**Density, volume per atom and shear modulus of crystals that contain aluminium**

For 11 crystals that contain aluminium, the table gives density, volume per atom and shear modulus as calculated with PET-MAD-S 1.6 in UPET 0.3.1. Mean atomic masses are taken from the formulas, not from the calculations.

| crystal | density (g/cm³) | volume per atom (Å³) | shear modulus (GPa) | mean atomic mass (u) |
|---|---|---|---|---|
| AlGaTe3 (C2/m) | 5.47 | 29.099 | 21.6 | 96 |
| AlGa5Sb6 (Cm) | 5.28 | 29.017 | 27.6 | 92 |
| Al3GaSb4 (Pm) | 4.50 | 29.385 | 28.1 | 80 |
| Nb3Al2WC2 (P3m1) | 7.90 | 14.194 | 126.5 | 68 |
| Al5GeSn2 (P3m1) | 4.13 | 22.377 | 13.4 | 56 |
| AlB2Sb3P6 (P31m) | 4.08 | 20.325 | 30.6 | 50 |
| Ti2AlCu (I4/mmm) | 5.21 | 14.848 | 55.3 | 47 |
| Sc2AlIn3N6 (Fmmm) | 6.56 | 11.502 | 129.0 | 45 |
| AlNi (CsCl type) | 6.06 | 11.732 | 73.9 | 43 |
| ScAl5Ga2N8 (P-42m) | 4.02 | 11.139 | 106.5 | 27 |
| ScAlN2 (P4/mmm) | 4.17 | 9.955 | 186.2 | 25 |

Of all entries, ScAlN2 has the highest shear modulus (186.2 GPa) and Al5GeSn2 the lowest (13.4 GPa). The shear modulus mostly falls as the volume per atom rises: a larger volume per atom tends to mean a lower shear modulus. Against this tendency, Al3GaSb4 has a larger volume per atom than Al5GeSn2 (29.385 Å³ against 22.377 Å³) and yet a higher shear modulus (28.1 GPa against 13.4 GPa). Averaged over the 3 crystals that contain scandium, the shear modulus is 140.6 GPa, against 47.1 GPa for the others.